Here are 11 crystals of space group R3m with their density, mean nearest-neighbour distance and formation energy. None of these numbers were measured. They come from vdW-DF-C09 calculations run in SIESTA. Unlike the other values, the mean atomic mass is fixed by the formula alone.

```
crystal       density (g/cm³)  mean nearest-neighbour distance (Å)  formation energy (eV/atom)  mean atomic mass (u)
InSb3Te6                6.469                               3.0338                       -0.17                 124.6
Ge5Pb3                  7.147                               2.6455                        0.21                 123.1
InSbTe2Se               6.363                               2.9447                       -0.27                 114.2
GeBiSbSe4               6.731                               2.8146                       -0.10                 102.8
InSb3Se6                5.973                               2.8280                       -0.36                  95.4
GeSb2Se4                5.784                               2.8000                       -0.28                  90.3
In5As2P3                5.005                               2.5879                       -0.17                  81.7
GaIn3As2N2              5.947                               2.2776                       -0.02                  74.0
CoPtRu2Si8              6.372                               2.3917                       -0.35                  56.7
Zr5AlSiC3               5.737                               2.4154                       -0.89                  54.7
Ni2PdRu2Si10            5.339                               2.3875                       -0.31                  47.1
```

- In most cases, the crystal with the higher mean atomic mass also has the larger mean nearest-neighbour distance.
- Not every crystal fits. Ge5Pb3 has a higher mean atomic mass than InSb3Se6, 123.1 u against 95.4 u. Yet its mean nearest-neighbour distance is smaller, 2.6455 Å against 2.8280 Å.
- At the top for mean nearest-neighbour distance stands InSb3Te6, with 3.0338 Å. At the bottom stands GaIn3As2N2, with 2.2776 Å.